### The density of states near the Fermi level and energy above the bulk of single layers that contain sulfur

The table below lists the density of states near the Fermi level and energy above the bulk of 12 single layers that contain sulfur, which we calculate with PBE+D3(BJ) in VASP.

```
crystal     DOS within 0.2 eV of the Fermi level (states/eV per atom)  energy above the bulk (J/m²)
GaIn2S4                                                          0.42                          0.30
NbSbS4                                                           0.19                          0.41
Hf3TaSe5S3                                                       0.29                          0.45
Ta2PdS6                                                          0.16                          0.51
HfPtTe2S2                                                        0.29                          0.53
Ta2Nb2Se7S                                                       0.59                          0.56
Mo4Te6SeS                                                        0.33                          0.57
Mo4Te7S                                                          0.32                          0.58
VMo2Se2S4                                                        0.51                          0.61
NbW3Se3S5                                                        0.45                          0.61
VWTeS3                                                           0.60                          0.62
Ni2TeS                                                           0.64                          0.83
```

The table shows a general tendency for the energy above the bulk to increase along with the density of states near the Fermi level, although not in every case. GaIn2S4 and HfPtTe2S2 go against this tendency: GaIn2S4 has the higher density of states near the Fermi level (0.42 states/eV per atom against 0.29 states/eV per atom), yet its energy above the bulk is lower (0.30 J/m² against 0.53 J/m²). The energy above the bulk is highest for Ni2TeS, at 0.83 J/m², and lowest for GaIn2S4, at 0.30 J/m².